For 9 silver-doped crystals, the maximum atomic spin moment and change in volume per atom were computed with PBEsol. The program used was Quantum ESPRESSO 7.5. The table summarises the results.

```
crystal,crystal structure,defect,max. spin moment of an atom (μB),change in volume (%)
MnCuO2,P-1,"Ag-doped, cell of 32 atoms",3.025,0.98
Fe3Ni,Fm-3m,"Ag-doped, cell of 32 atoms",2.708,1.84
AlCoCu,half-Heusler,"Ag-doped, cell of 24 atoms",0.860,2.51
SrCaF4,R-3m,"Ag-doped, −1.5% biaxial strain in the (0001) plane, cell of 24 atoms",0.538,0.49
SrF2,fluorite,"Ag-doped, cell of 24 atoms",0.534,-1.75
SrCdF4,R-3m,"Ag-doped, cell of 24 atoms",0.506,-0.91
ZnCl2,I-42d,"Ag-doped, cell of 30 atoms",0.344,6.05
GeO2,Pbcn,"Ag-doped, cell of 24 atoms",0.343,3.32
MgZnO2,Pmn2_1,"Ag-doped, +1% biaxial strain in the (001) plane, cell of 32 atoms",0.280,1.66
```

Among these crystals, the maximum atomic spin moment is largest for Ag-doped MnCuO2 and smallest for Ag-doped MgZnO2, with values of 3.025 μB and 0.280 μB respectively. For the crystals listed, maximum atomic spin moment and change in volume per atom appear to be unrelated.